What you see in the table are the shear modulus and volume per atom of 8 crystals that contain aluminium, calculated with GFN1-xTB using tblite 0.8.0.

```
crystal	shear modulus (GPa)	volume per atom (Å³)
AlGa5SbAs5 (P3m1)	20.12	24.5
Al2Ga3InAs4P2 (Pm)	28.99	23.1
AlGa3SbAs2P (Pm)	29.02	24.1
Al2Ga4As5P (Cm)	30.19	23.0
Al5As2P3 (R3m)	33.64	21.5
AlGa2In2P5 (Cm)	34.33	23.4
Al6AsP5 (P31m)	36.04	21.4
Al3AsP2 (P-3m1)	39.65	17.0
```

The volume per atom spans from 17.0 Å³ for Al3AsP2 up to 24.5 Å³ for AlGa5SbAs5. Roughly speaking, the crystals with the larger volume per atom are the ones with the lower shear modulus, though there are exceptions. Not every pair fits. For AlGa2In2P5 the volume per atom is 23.4 Å³ and for Al2Ga4As5P it is 23.0 Å³, so AlGa2In2P5 is ahead there. Its shear modulus, however, is higher: 34.33 GPa for AlGa2In2P5, 30.19 GPa for Al2Ga4As5P. Averaged over the 5 crystals that contain gallium, the volume per atom is 23.6 Å³. Over the remaining crystals it is 20.0 Å³.

Keep in mind that a calculation of this kind cannot show whether each of these crystals can actually be made. Some of them exist only on paper.